# Crystals that contain chromium: calculated net spin moment per atom and formation energy

The following table summarises net spin moment per atom and formation energy for 12 crystals that contain chromium. The values were computed in VASP at the PBE+U level. Unlike the other values, the mean atomic mass was not calculated but taken from the formula.

| crystal | structure | mean atomic mass (u) | net moment per atom (μB) | formation energy (eV/atom) |
|---|---|---|---|---|
| Sr2YCr3O8 | P4/mmm | 39.2 | 0.00 | -2.821 |
| CaCr2Ge2O8 | P-3c1 | 32.1 | 0.00 | -2.243 |
| Sr4Cr2O7 | Cmce | 43.6 | 0.00 | -2.791 |
| Ba3LuCrO6 | R-3c | 66.8 | 0.00 | -3.150 |
| RbCrTe2O8 | P321 | 43.4 | 0.00 | -1.593 |
| Li4Cr3FeO8 | C2 | 23.0 | 0.12 | -2.299 |
| CrGa2O5 | Cmcm | 33.9 | 0.25 | -2.110 |
| CaCr2P2O10 | Fddd | 24.4 | 0.27 | -2.610 |
| Cs2RbCrF6 | Fm-3m | 51.7 | 0.30 | -3.118 |
| RbLiCrO3 | Cmcm | 32.1 | 0.33 | -2.033 |
| CrInAg2F7 | Imma | 46.9 | 0.36 | -2.245 |
| Mg2Mn2CrO8 | Pmn2_1 | 26.0 | 0.61 | -2.309 |

For the crystals listed, the net spin moment per atom shows no clear dependence on the mean atomic mass.

These results do not show that every crystal listed can be made. Some of them exist only on paper.